## Calculated formation energy and maximum atomic spin moment for crystals that contain thallium

Below you'll find formation energy and maximum atomic spin moment for 7 crystals that contain thallium. These are calculated values (PBE+U, run in VASP 6.6.1).

```
crystal    structure  formation energy (eV/atom)  max. spin moment of an atom (μB)
K2V3TlF12       R-3m                       -3.10                              1.90
MgTl2FeF7       Imma                       -2.77                              4.43
VTlOF3          P2_1                       -2.64                              1.07
BaVTlO4         Pnma                       -2.54                              0.00
SrV2TlO6      P4/mmm                       -2.33                              0.90
CrTlAg2F6     P4/mnc                       -2.09                              2.92
TiCrTl4O6       C2/c                       -1.70                              2.98
```

There's no clear trend linking the formation energy to the maximum atomic spin moment among these crystals. Split the table by whether the crystals contain vanadium: the 4 that do average -2.65 eV/atom in formation energy, the others -2.19 eV/atom. The highest formation energy here belongs to TiCrTl4O6, at -1.70 eV/atom. The lowest formation energy belongs to K2V3TlF12, at -3.10 eV/atom.